Table of band gap and effective electron mass for crystals that contain oxygen

None of the values in this table are measured. The band gap and effective electron mass of these 10 crystals that contain oxygen come from rSCAN calculations carried out in VASP 6.6.1. The structures used here had already been relaxed with another method, PBE. Do not confuse the mean atomic mass with the calculated values. It is taken from the formula.

| crystal | structure | band gap (eV) | mean atomic mass (u) | electron mass (mₑ) |
|---|---|---|---|---|
| TiSiO4 | P6_3mc | 4.395 | 23 | 3.106 |
| Ba3HfTi2O9 | Amm2 | 2.629 | 55 | 0.938 |
| Ge2Bi2O7 | Fd-3m | 2.550 | 61 | 0.574 |
| Li4GeS2O2 | Cmcm | 2.276 | 22 | 0.734 |
| Ba3HfTi2O9 | P4/mmm | 2.075 | 55 | 0.719 |
| AlGaCu2O4 | P-3m1 | 1.531 | 36 | 0.538 |
| Li2PtP2O7 | Imma | 1.351 | 32 | 3.177 |
| SnO2 | rutile | 1.304 | 50 | 0.194 |
| ScGaCu2O4 | P-3m1 | 1.222 | 38 | 0.479 |
| GaInCu2O4 | P-3m1 | 0.659 | 47 | 0.461 |

- Of all the crystals listed, TiSiO4 has the largest band gap (4.395 eV) and GaInCu2O4 the smallest (0.659 eV).
- As a rule, the crystals with a larger effective electron mass also have a larger band gap, though the rule is not strict.
- Li2PtP2O7 and Ge2Bi2O7 run against this: Li2PtP2O7 has the larger effective electron mass (3.177 mₑ against 0.574 mₑ), yet its band gap is smaller (1.351 eV against 2.550 eV).
- Among the crystals that contain titanium, of which there are 3, the band gap averages 3.033 eV. The rest of the table averages 1.556 eV.